This table covers 11 elemental crystals. For each it gives volume per atom and density, as calculated with revPBE using VASP.

```
crystal       volume per atom (Å³)  density (g/cm³)
Si (P-1)                     14.77              3.2
Y (P6_3/mmc)                 33.52              4.4
Ga (hcp)                     19.62              5.9
Cd (Pm-3m)                   28.42              6.6
Ni (Pm-3n)                   11.34              8.6
Ag (Pm-3n)                   19.00              9.4
Bi (hcp)                     32.24             10.8
Pd (Pm-3n)                   16.09             11.0
Ru (Pm-3n)                   14.38             11.7
Hf (fcc)                     22.89             12.9
Ta (hcp)                     18.98             15.8
```

In this table, the density does not clearly track the volume per atom. To get the density, divide the mean atomic mass in u by the volume per atom in Å³. Then multiply by 1.6605. The result is in g/cm³.